# Table: maximum zone-centre phonon frequency without LO shift, volume per atom and minimum optical phonon frequency for crystals that contain niobium

The table lists maximum zone-centre phonon frequency without LO shift, volume per atom and minimum optical phonon frequency for 14 crystals that contain niobium, calculated with MACE-MPA-0 in MACE 0.3.16.

| crystal | structure | max. phonon at Γ, no LO shift (cm⁻¹) | volume per atom (Å³) | min. optical phonon at Γ (cm⁻¹) |
|---|---|---|---|---|
| Ta3NbRu4 | Pmmm | 204 | 16.2 | 26.75 |
| K3Ta2NbS9 | P4/mmm | 337 | 23.2 | -125.37 |
| Hf2NbNiSi4 | Pm | 416 | 15.4 | 87.73 |
| TaNb7N8 | P2/m | 574 | 11.1 | -58.22 |
| Li4NbSbO6 | C2 | 595 | 10.8 | -105.93 |
| TaNb3C2N2 | R-3m | 599 | 11.2 | 20.86 |
| ZrHfNb2N4 | Pmm2 | 637 | 11.3 | 141.81 |
| Ta3Nb4C7 | C2/m | 640 | 11.3 | 89.91 |
| Hf3NbC4 | R-3m | 695 | 12.2 | 99.39 |
| ScNbSn2O6 | P4/mmm | 696 | 13.9 | -236.71 |
| Na2TaNbO6 | C2 | 724 | 14.1 | 29.83 |
| Ca2YNbO6 | Cc | 730 | 15.6 | 24.42 |
| K4NbSbO6 | P3 | 753 | 18.0 | 55.30 |
| NbPb2SbO6 | Pmm2 | 794 | 16.7 | -123.55 |

No clear trend links maximum zone-centre phonon frequency without LO shift to volume per atom in this table. At the top in volume per atom stands K3Ta2NbS9 with 23.2 Å³, at the bottom Li4NbSbO6 with 10.8 Å³.

Negative entries in the table mark imaginary frequencies. They show that this form of the structure is not stable. Whether every crystal listed can be made remains open, since calculations of this kind do not show it. Some exist only on paper.